This table collects calculated refractive index at 193 nm, refractive index at 589 nm and onset of strong absorption for 9 crystals that contain indium, obtained with r2SCAN (shifted to the HSE06 gap) in VASP 6.6.1.

| crystal | structure | refractive index at 193 nm | refractive index at 589 nm | onset of absorption above 10 per μm (eV) |
|---|---|---|---|---|
| InGaZnO4 | R3m | 2.1 | 1.922 | 4.6 |
| ZnGa2In2CdO8 | Pm | 2.0 | 1.984 | 4.1 |
| Al7InN8 | P-3m1 | 2.9 | 2.237 | 6.4 |
| Sc2In2N3F3 | C2 | 2.0 | 2.274 | 3.7 |
| AlGa4In3N8 | Pm | 2.6 | 2.539 | 3.3 |
| GaInAg2S4 | I-42m | 2.4 | 2.593 | 3.0 |
| Sc2In2P3F3 | C2 | 1.4 | 3.447 | 2.2 |
| Sc2In2As3F3 | C2 | 1.3 | 3.827 | 1.8 |
| In6FeOs | Pmn2_1 | 1.1 | 4.590 | 1.5 |

In6FeOs has the highest refractive index at 589 nm in the set, 4.590, while InGaZnO4 has the lowest refractive index at 589 nm, 1.922. Most crystals with a higher onset of strong absorption show a lower refractive index at 589 nm. Al7InN8 and InGaZnO4 are one exception to this tendency: Al7InN8 has the higher onset of strong absorption (6.4 eV against 4.6 eV), yet its refractive index at 589 nm is higher (2.237 against 1.922). For the 4 crystals that contain gallium, the mean refractive index at 589 nm is 2.260, against 3.275 for the rest.